This brief covers 8 crystals that contain silicon. Their entropy at 298 K, maximum zone-centre phonon frequency without LO shift and minimum optical phonon frequency were calculated with PBEsol, run in VASP.

```
crystal	entropy at 298 K (J/(K·mol of atoms))	max. phonon at Γ, no LO shift (cm⁻¹)	min. optical phonon at Γ (cm⁻¹)
SiSn (P-6m2)	32	437.2	44
SiSn (Imm2)	32	427.2	62
SrAg2Si2 (I4/mmm)	35	404.6	91
LuPd2Si2 (I4/mmm)	32	486.4	101
LaAlSi (I4_1md)	29	426.1	111
OsSi (P2_13)	25	477.8	119
NbNiRuSi2 (I-4m2)	26	559.4	119
VCoSi (half-Heusler)	20	373.3	309
```

Of all the entries, SrAg2Si2 has the highest entropy at 298 K, at 35 J/(K·mol of atoms). The lowest entropy at 298 K, 20 J/(K·mol of atoms), is found for VCoSi. On the whole, the minimum optical phonon frequency falls as the entropy at 298 K rises. SrAg2Si2 and SiSn (P-6m2) run against this: SrAg2Si2 has the higher entropy at 298 K (35 J/(K·mol of atoms) against 32 J/(K·mol of atoms)), yet its minimum optical phonon frequency is higher, 91 cm⁻¹ against 44 cm⁻¹.